# Calculated formation energy and mean nearest-neighbour distance for crystals of two elements

We calculated the formation energy and mean nearest-neighbour distance of 12 crystals of two elements with PET-OMat-S, using UPET, and the results are collected in the table.

| crystal | formation energy (eV/atom) | mean nearest-neighbour distance (Å) |
|---|---|---|
| Y2Se3 (Immm) | −1.903 | 2.86 |
| Ti3Pd5 (P4/mmm) | −0.625 | 2.68 |
| Al3Pt (C2/m) | −0.496 | 2.58 |
| NiP2 (Pnnm) | −0.403 | 2.23 |
| FeB (Pnma) | −0.369 | 1.97 |
| Mo3P (I-42m) | −0.342 | 2.47 |
| VSe (wurtzite) | −0.265 | 2.49 |
| Al3Ni (P-6m2) | −0.197 | 2.56 |
| Ca3Ag (Cu3Au type) | −0.062 | 3.59 |
| Ge7Sn5 (C2) | 0.133 | 2.63 |
| Zn2Bi (P6/mmm) | 0.188 | 2.79 |
| AgMo (CsCl type) | 0.966 | 2.79 |

If we set the mean nearest-neighbour distance against the formation energy, no clear pattern emerges for these crystals. The highest formation energy in the table belongs to AgMo, at 0.966 eV/atom, and the lowest to Y2Se3, at −1.903 eV/atom.